For 8 crystals of space group C2/m, we calculated the effective electron mass, density, minimum direct gap and effective hole mass. The calculations used r2SCAN+rVV10 and were carried out in the unnamed plane-wave code.

```
crystal     electron mass (mₑ)  density (g/cm³)  minimum direct gap (eV)  hole mass (mₑ)
TiPtS4                    0.44            5.285                      0.6            0.81
Sc6BN7                    0.29            4.213                      1.1            0.37
Sc6InN7                   0.36            4.983                      1.3            0.47
Sr2Sb2S3O2                0.38            4.679                      1.4            0.54
Ga3SeS2                   0.20            4.306                      1.8            0.40
Pt2Sn3S10                 0.71            5.391                      1.8            1.45
InS                       0.31            5.195                      1.9            0.38
Ti3Pb2O8                  1.42            6.435                      2.1            0.64
```

In most cases, the crystals with the larger effective hole mass also show the larger effective electron mass. Compare TiPtS4 with Ti3Pb2O8. The effective hole mass is 0.81 mₑ for TiPtS4 and 0.64 mₑ for Ti3Pb2O8. The effective electron mass is 0.44 mₑ for TiPtS4 and 1.42 mₑ for Ti3Pb2O8. So TiPtS4 has the larger effective hole mass but the smaller effective electron mass. Pt2Sn3S10 has the largest effective hole mass in the table. The smallest belongs to Sc6BN7.